Table: density, minimum direct gap and volume per atom for crystals of space group Cm

Here we collect 8 crystals of space group Cm and their density, minimum direct gap and volume per atom. Every value was calculated with PBEsol, using VASP.

| crystal | density (g/cm³) | minimum direct gap (eV) | volume per atom (Å³) |
|---|---|---|---|
| NaLi7O4 | 2.097 | 4.3 | 8.9 |
| AlB3P4 | 2.802 | 0.7 | 13.6 |
| Al2GaBP4 | 2.987 | 0.6 | 18.0 |
| YAlO3 | 4.389 | 3.6 | 12.4 |
| HfGeSn2P4 | 5.031 | 0.7 | 25.3 |
| Ge2SnSe3 | 5.892 | 0.2 | 23.5 |
| Ge4SnTe4Se | 6.317 | 0.3 | 26.2 |
| Ta2O5 | 8.217 | 3.1 | 12.8 |

- There is a rough trend that the volume per atom is smaller where the minimum direct gap is larger.
- HfGeSn2P4 and Al2GaBP4 do not follow this. The minimum direct gap of HfGeSn2P4 is larger (0.7 eV versus 0.6 eV), but its volume per atom of 25.3 Å³ is larger than the 18.0 Å³ of Al2GaBP4.
- Of all crystals in the table, NaLi7O4 has the largest minimum direct gap (4.3 eV) and Ge2SnSe3 the smallest minimum direct gap (0.2 eV).